Volume per atom and density across a set of crystals of space group Pmm2

These 11 crystals of space group Pmm2 are listed with their volume per atom and density, which we calculated with PET-OMat-S in UPET 0.3.1. Mean atomic mass is read off the composition, so it is not a result of the runs.

| crystal | mean atomic mass (u) | volume per atom (Å³) | density (g/cm³) |
|---|---|---|---|
| BaCaAsI | 95 | 48.925 | 3.2 |
| Mg2Cd2Te3Se | 92 | 33.526 | 4.6 |
| Al4Sb2AsP | 57 | 25.961 | 3.7 |
| LiScTeS | 53 | 22.718 | 3.9 |
| Ga6AsP5 | 54 | 21.324 | 4.2 |
| Zn3Al2Pd3 | 71 | 14.791 | 8.0 |
| CoCu4Ag3 | 80 | 14.014 | 9.4 |
| HfW2GeO10 | 56 | 13.088 | 7.1 |
| CoCu2RhIr2 | 112 | 13.081 | 14.2 |
| Ta2Nb2CN2 | 84 | 12.275 | 11.4 |
| FeCoNi2B4 | 34 | 7.933 | 7.2 |

The largest volume per atom belongs to BaCaAsI, at 48.925 Å³, and the smallest volume per atom to FeCoNi2B4, at 7.933 Å³. Crystals with a higher density tend to have a smaller volume per atom, though not in every case. The trend fails for Mg2Cd2Te3Se and LiScTeS. Mg2Cd2Te3Se leads in density, 4.6 g/cm³ to 3.9 g/cm³, and yet its volume per atom of 33.526 Å³ is larger than the 22.718 Å³ of LiScTeS. Why is Mg2Cd2Te3Se denser than LiScTeS when its atoms take up more room? Density is mean atomic mass over volume per atom. The mean atomic mass of Mg2Cd2Te3Se is 92 u, against 53 u for LiScTeS, and that more than makes up for the larger volume. Averaged over the 3 crystals that contain arsenic, the volume per atom is 32.070 Å³, against 16.428 Å³ for the rest.